**Calculated substitution energy and distance to the site's neighbours of point defects in crystals that contain tin**

I calculated the substitution energy and distance to the site's neighbours of 9 point defects in crystals that contain tin with MACE-MPA-0+D3(BJ) in MACE 0.3.16 and list the results in the table below.

| crystal | crystal structure | defect | substitution energy (eV) | mean distance to neighbours (Å) |
|---|---|---|---|---|
| ZnIn2SnAs4 | I-42m | Ga-doped, cell of 32 atoms | 0.208 | 2.50 |
| SnSb2Te4 | – | Tl-doped, sheet, cell of 28 atoms | 0.221 | 3.19 |
| TiSnSeS3 | P3m1 | Sb-doped, cell of 24 atoms | 0.815 | 2.62 |
| TiNiSn | I-4m2 | Cu-doped, +0.75% biaxial strain in the (001) plane, cell of 24 atoms | 0.911 | 2.59 |
| Cu2ZnSnS4 | I-4 | Rh-doped, cell of 32 atoms | 1.340 | 2.28 |
| Si5SnC6 | Cm | B-doped, cell of 24 atoms | 1.641 | 1.78 |
| ZrSnS4 | P-3m1 | V-doped, cell of 24 atoms | 2.815 | 2.43 |
| GeSnO4 | P2/c | Cl-doped, cell of 24 atoms | 3.414 | 2.35 |
| Cs4SnS4 | P-43m | N-doped, cell of 36 atoms | 4.174 | 2.11 |

In general, the distance to the site's neighbours is smaller where the substitution energy is higher, although the trend is not strict. An exception: Sb-doped TiSnSeS3 has a higher substitution energy than Ga-doped ZnIn2SnAs4 (0.815 eV against 0.208 eV), yet its distance to the site's neighbours of 2.62 Å is larger than the 2.50 Å of Ga-doped ZnIn2SnAs4. I find another exception in V-doped ZrSnS4 and Rh-doped Cu2ZnSnS4. With 2.815 eV against 1.340 eV, V-doped ZrSnS4 has the higher substitution energy, but its distance to the site's neighbours is larger than that of Rh-doped Cu2ZnSnS4, at 2.43 Å compared with 2.28 Å. At the upper end of the substitution energy values lies N-doped Cs4SnS4 with 4.174 eV. At the lower end lies Ga-doped ZnIn2SnAs4 with 0.208 eV.